## Density of states near the Fermi level, mean nearest-neighbour distance, surface energy and maximum atomic spin moment across films that contain platinum

Here we give the density of states near the Fermi level, mean nearest-neighbour distance, surface energy and maximum atomic spin moment for 10 films that contain platinum. These are calculated values, obtained with PBEsol in VASP 6.6.1.

| crystal | crystal structure | film | DOS within 0.2 eV of the Fermi level (states/eV per atom) | mean nearest-neighbour distance (Å) | surface energy (J/m²) | max. spin moment of an atom (μB) |
|---|---|---|---|---|---|---|
| FePt3(111) | Cu3Au type | 4.5 Å | 1.183 | 2.61 | 1.9 | 3.23 |
| CrPtTe2(11-20) | P-3m1 | 6.2 Å | 0.660 | 2.66 | 0.6 | 3.20 |
| FeNiPt2(110) | Pmmm | 6.5 Å | 1.083 | 2.58 | 2.0 | 3.09 |
| FeNi2Pt(110) | Imma | 6.3 Å | 0.973 | 2.49 | 2.1 | 3.03 |
| CoNi2Pt3(110) | P4/mmm | 5.7 Å | 1.639 | 2.56 | 2.5 | 2.02 |
| CoNiPt(110) | I4mm | 5.6 Å | 1.440 | 2.43 | 2.5 | 1.99 |
| Co3PdPt2O6(010) | C2/m | 12.7 Å | 0.383 | 1.89 | 1.7 | 1.51 |
| AlCo2Pt(110) | Pmmm | 6.4 Å | 1.286 | 2.48 | 1.8 | 1.44 |
| NiPt(11-20) | WC type | 8.0 Å | 1.559 | 2.48 | 2.3 | 0.87 |
| Ni2Pt(110) | I4/mmm | 5.6 Å | 1.720 | 2.44 | 2.4 | 0.78 |

The largest maximum atomic spin moment in the table, 3.23 μB, is found for FePt3(111). At the other end, Ni2Pt(110) has the smallest maximum atomic spin moment, 0.78 μB. Sorting the table by maximum atomic spin moment shows the mean nearest-neighbour distance mostly increasing along with it. CoNiPt(110) goes against the trend when set beside NiPt(11-20). Its maximum atomic spin moment is larger, 1.99 μB against 0.87 μB, while its mean nearest-neighbour distance is smaller, 2.43 Å against 2.48 Å. The tendency fails for Co3PdPt2O6(010) and Ni2Pt(110) as well. Although Co3PdPt2O6(010) is the one with the larger maximum atomic spin moment, at 1.51 μB versus 0.78 μB, its mean nearest-neighbour distance of 1.89 Å is smaller than the 2.44 Å of Ni2Pt(110). If we split the table into crystals that contain iron and those that do not, the 3 in the first group have a mean maximum atomic spin moment of 3.12 μB and the rest a mean of 1.69 μB.